# Formation energy, density and band gap for crystals of space group I-4 that contain nitrogen

For 13 crystals of space group I-4 that contain nitrogen, unnamed-code calculations at the PBEsol level give the formation energy, density and band gap shown below.

| crystal | formation energy (eV/atom) | density (g/cm³) | band gap (eV) |
|---|---|---|---|
| NaH2N | −0.394 | 1.3 | 2.00 |
| Mg2SiGeN4 | −0.947 | 3.8 | 3.37 |
| Ca2SiGeN4 | −1.053 | 4.0 | 3.66 |
| Mg2SiSnN4 | −0.815 | 4.3 | 2.10 |
| TiSiGe2N4 | −0.337 | 4.4 | 0.00 |
| ZrSiGe2N4 | −0.307 | 4.8 | 0.00 |
| Sr2SiGeN4 | −0.961 | 5.1 | 3.40 |
| SiGe2SnN4 | 0.150 | 5.3 | 0.00 |
| ZnBeGe2N4 | −0.488 | 5.6 | 2.38 |
| Ba2SiGeN4 | −0.883 | 6.0 | 2.38 |
| AlIn2BN4 | −0.513 | 6.0 | 1.44 |
| AlGaIn2N4 | −0.484 | 6.1 | 0.95 |
| Cd2SiGeN4 | −0.361 | 6.4 | 1.31 |

In the series Mg2SiGeN4 3.37 eV, Ca2SiGeN4 3.66 eV, Sr2SiGeN4 3.40 eV, Ba2SiGeN4 2.38 eV, one element moves down its group, but the band gap neither rises nor falls all the way. Crystals with a larger band gap mostly have a lower formation energy. Against this tendency, the band gap of ZnBeGe2N4 exceeds that of Mg2SiSnN4 (2.38 eV against 2.10 eV), while its formation energy is higher: −0.488 eV/atom against −0.815 eV/atom.

Band gaps from PBEsol are usually smaller than measured ones.